Runs in Quantum ESPRESSO with LDA gave the formation energy and Fermi velocity of the 12 crystals of two elements listed in the table.

| crystal | structure | formation energy (eV/atom) | mean Fermi velocity (×10⁵ m/s) |
|---|---|---|---|
| Pd3Ir | P-3m1 | 0.0785 | 2.52 |
| Ni2Pt | I4/mmm | -0.0191 | 2.85 |
| NiGe2 | fluorite | -0.2311 | 8.10 |
| CuSe | wurtzite | -0.0880 | 5.29 |
| Ta3Nb | P4/mmm | 0.0033 | 5.32 |
| W2Mo | P-3m1 | -0.0052 | 7.97 |
| V2Al | I4/mmm | -0.1801 | 2.91 |
| NiCu | R-3m | 0.0061 | 3.68 |
| NbMo3 | P4/mmm | -0.0876 | 7.29 |
| MgCd | P4/mmm | -0.1295 | 12.57 |
| YSe | rock salt | -1.9129 | 8.91 |
| LiCd | Fd-3m | -0.3050 | 10.64 |

The Fermi velocity was highest for MgCd (12.57 ×10⁵ m/s) and lowest for Pd3Ir (2.52 ×10⁵ m/s). In most cases, a crystal with a higher formation energy showed a lower Fermi velocity. One case ran the other way: W2Mo, with the higher formation energy (-0.0052 eV/atom against -0.1801 eV/atom for V2Al), had a Fermi velocity of 7.97 ×10⁵ m/s, higher than the 2.91 ×10⁵ m/s of V2Al.